# Maximum atomic spin moment and maximum gap near the Fermi level of point defects in crystals that contain rubidium

For 9 point defects in crystals that contain rubidium, we calculated the maximum atomic spin moment and maximum gap near the Fermi level. The calculations used r2SCAN and were carried out in GPAW 26.7.0.

\begin{tabular}{lrrrr}
\hline
crystal & crystal structure & defect & max. spin moment of an atom (μB) & max. gap near the Fermi level (eV) \\
\hline
Rb2MnF4 & I4/mmm & Bi-doped, cell of 28 atoms & 4.48 & 1.34 \\
RbVBr3 & P6\_3/mmc & Rb vacancy, cell of 29 atoms & 2.44 & 1.43 \\
CsRbPdCl6 & F-43m & Cl vacancy, cell of 35 atoms & 0.50 & 0.83 \\
Rb3NbO8 & I-42m & P-doped, cell of 24 atoms & 0.27 & 1.62 \\
Rb2PbCl6 & Fm-3m & H interstitial, cell of 37 atoms & 0.22 & 1.52 \\
Rb2Sn2O3 & R-3m & 25\% Bi & 0.12 & 0.75 \\
Rb4TeS & R-3m & Rb vacancy (4-fold site), cell of 23 atoms & 0.11 & 2.20 \\
RbBr & rock salt & Br vacancy, cell of 31 atoms & 0.01 & 3.98 \\
CsRbICl & P4mm & Cl vacancy, cell of 31 atoms & 0.01 & 4.00 \\
\hline
\end{tabular}

Crystals with a larger maximum atomic spin moment tend to have a smaller maximum gap near the Fermi level. Compare the Rb vacancy in RbVBr3 with Rb2Sn2O3 with 25% Bi. The maximum atomic spin moment is 2.44 μB for the Rb vacancy in RbVBr3 and 0.12 μB for Rb2Sn2O3 with 25% Bi. The maximum gap near the Fermi level is 1.43 eV for the Rb vacancy in RbVBr3 and 0.75 eV for Rb2Sn2O3 with 25% Bi. So the Rb vacancy in RbVBr3 has the larger maximum atomic spin moment but the larger maximum gap near the Fermi level.